# Calculated volume per atom and lattice parameter c of crystals of space group R32 that contain gold

We calculated the volume per atom and lattice parameter c of 6 crystals of space group R32 that contain gold with r2SCAN, using the unnamed plane-wave code, and collected the results in the table below.

```
crystal   volume per atom (Å³)  c (Å)
InAu6Bi5                 25.17  16.75
In5Au6Bi                 22.91  16.73
Au5Sn                    18.39  14.52
InAu5                    18.09  14.71
AgAu5                    17.52  14.54
Au5Pd                    17.09  14.49
```

- InAu6Bi5 has the largest volume per atom in the table, at 25.17 Å³. Au5Pd has the smallest volume per atom, at 17.09 Å³.
- Ordering the crystals by rising volume per atom puts them roughly in order of rising lattice parameter c too.
- Au5Sn and InAu5 are an exception. Au5Sn has a larger volume per atom than InAu5 (18.39 Å³ and 18.09 Å³), but a smaller lattice parameter c (14.52 Å and 14.71 Å).